**Computed maximum shift of a host atom, defect formation energy and outward shift of the neighbours of point defects in crystals that contain germanium**

The values of maximum shift of a host atom, defect formation energy and outward shift of the neighbours shown here for 11 point defects in crystals that contain germanium come from PET-OMat-S calculations carried out in UPET 0.3.1.

| crystal | crystal structure | defect | max. shift of a host atom (Å) | defect formation energy (eV) | mean outward shift of neighbours (Å) |
|---|---|---|---|---|---|
| ZnCu6Ge | P-6m2 | Zn-on-Cu antisite (site 2 of 2), cell of 24 atoms | 0.09 | −0.01 | 0.02 |
| Ge3Sn | Cm | Sn-on-Ge antisite (site 2 of 9), cell of 24 atoms | 0.15 | 0.06 | 0.11 |
| SiGe2Sn3N8 | Pm | Sn-on-Ge antisite (site 1 of 2), cell of 28 atoms | 0.18 | 0.62 | 0.14 |
| Si14GeSn | P-42m | Ge-on-Si antisite (site 4 of 5), cell of 32 atoms | 0.04 | 0.03 | 0.04 |
| Ge2Sn | P-3m1 | Sn-on-Ge antisite (next to 4 Ge), cell of 24 atoms | 0.14 | −0.17 | 0.11 |
| Si5Ge3 | Cmm2 | Si-on-Ge antisite (next to 1 Ge and 3 Si), cell of 32 atoms | 0.04 | −0.06 | −0.04 |
| Si5GeC4 | Cm | Si vacancy (site 3 of 5), cell of 29 atoms | 0.38 | 4.55 | 0.30 |
| Si3Ge3N8 | Cc | N-on-Si antisite (site 1 of 3), cell of 28 atoms | 0.70 | 8.98 | −0.13 |
| Ta2W3Si5Ge5 | Cm | Si vacancy (next to 1 Ge, 4 Si, 4 Ta and 1 W), cell of 44 atoms | 0.11 | 2.49 | 0.01 |
| Si3Ge3C2 | P3m1 | Si-on-C antisite (next to 3 Ge and 1 Si), cell of 32 atoms | 0.23 | 0.07 | 0.22 |
| GeS2 | I-42d | S-on-Ge antisite, cell of 24 atoms | 0.55 | 3.74 | 0.04 |

A higher defect formation energy tends to go with a larger maximum shift of a host atom, although not in every case. This does not hold for the Ge-on-Si antisite in Si14GeSn and the Sn-on-Ge antisite in Ge2Sn. The defect formation energy of the Ge-on-Si antisite in Si14GeSn is higher (0.03 eV against −0.17 eV), but its maximum shift of a host atom of 0.04 Å is smaller than the 0.14 Å of the Sn-on-Ge antisite in Ge2Sn.

For the defect energies, the defects are neutral and the pure elements serve as the source and sink of atoms.